## Computed density of states near the Fermi level and net spin moment per atom of crystals that contain silver

Listed here are 9 crystals that contain silver with their density of states near the Fermi level and net spin moment per atom. These are calculated values, obtained with LDA (VWN) in FLEUR MaX-R8.1, not measurements. The crystal structures were relaxed beforehand with PBEsol, a different method from the one used for the values here. The mean atomic mass needs no calculation of this kind, since it is fixed by the formula of each crystal.

| crystal | structure | mean atomic mass (u) | DOS within 0.2 eV of the Fermi level (states/eV per atom) | net moment per atom (μB) |
|---|---|---|---|---|
| CoAg | WC type | 83.40 | 1.32 | 0.8 |
| InCoAgPd3 | P3m1 | 100.15 | 1.27 | 0.3 |
| Co3Ag | Pmmn | 71.17 | 1.18 | 1.2 |
| CoAg2 | I4/mmm | 91.56 | 1.15 | 0.5 |
| CoCuAg | P3m1 | 76.78 | 0.92 | 0.5 |
| Co6NiAg | P-6m2 | 65.02 | 0.88 | 1.3 |
| Co3NiCu3Ag | P-6m2 | 66.75 | 0.87 | 0.6 |
| CoCuAgSn | F-43m | 87.26 | 0.74 | 0.0 |
| TaCoAgRu | Pmmm | 112.21 | 0.74 | 0.2 |

As a rule, crystals with a larger net spin moment per atom have a lower mean atomic mass, though the tendency is not strict. Compare InCoAgPd3 with CoCuAgSn: the net spin moment per atom of InCoAgPd3 is larger (0.3 μB against 0.0 μB), while its mean atomic mass is higher (100.15 u against 87.26 u). This runs against the tendency.